**Calculated band gap on the k-point mesh and net spin moment per atom of crystals of space group P4/mbm**

For 9 crystals of space group P4/mbm, we calculated the band gap on the k-point mesh and net spin moment per atom using r2SCAN as implemented in VASP, and the results are collected here. All structures had been relaxed with PBE+U before these calculations. Zero stands for any gap under 0.1 eV.

| crystal | gap on the k-point mesh (eV) | net moment per atom (μB) |
|---|---|---|
| CsRb2VF7 | 0.77 | 0.091 |
| Cs2RbVF7 | 0.78 | 0.091 |
| Cs2KNiF5 | 1.08 | 0.222 |
| Cs3NiF5 | 1.09 | 0.222 |
| BaLa2FeO5 | 1.44 | 0.444 |
| RbK2MnF5 | 1.75 | 0.555 |
| RbK2CoF5 | 1.92 | 0.333 |
| CsNa2CoF5 | 1.98 | 0.333 |
| Cs3FeF5 | 2.19 | 0.445 |

As a general tendency, the band gap on the k-point mesh is larger in crystals whose net spin moment per atom is larger. For RbK2MnF5 and CsNa2CoF5 the pattern is reversed: RbK2MnF5 leads in net spin moment per atom (0.555 μB against 0.333 μB), yet its band gap on the k-point mesh is smaller (1.75 eV against 1.98 eV). The 6 crystals that contain caesium have a mean net spin moment per atom of 0.234 μB, compared with 0.444 μB for the rest. The net spin moment per atom hardly separates BaLa2FeO5 (0.444 μB) from Cs3FeF5 (0.445 μB), whereas the band gap on the k-point mesh does (1.44 eV versus 2.19 eV).